The following table summarises calculated density and lattice parameter a for 9 crystals of space group Pmm2 that contain nitrogen, obtained with MACE-MPA-0 in MACE. The mean atomic mass listed in the table is obtained from the formula, not from the calculations.

```
crystal,density (g/cm³),a (Å),mean atomic mass (u)
HfTa3W2N6,14.832,3.069,97.76
Ta8C3N5,14.520,3.172,97.10
Zr2HfTa3N6,11.904,3.170,82.32
TaNb3C2N2,9.594,3.084,63.96
Zr3HfC2N2,8.345,3.286,63.02
Ga3InSbN3,6.327,3.297,60.97
ZrTiCr2N4,6.417,3.056,37.39
Y2Sc3Al2InN8,5.212,3.192,37.09
Al2GaBN4,4.127,2.985,23.82
```

No clear relation between the lattice parameter a and the mean atomic mass is apparent in this table. The two ends of the range in lattice parameter a are marked by Ga3InSbN3, with 3.297 Å, and by Al2GaBN4, with 2.985 Å. It should be kept in mind that such calculations say nothing about whether each of these crystals can be made. Some are known only on paper.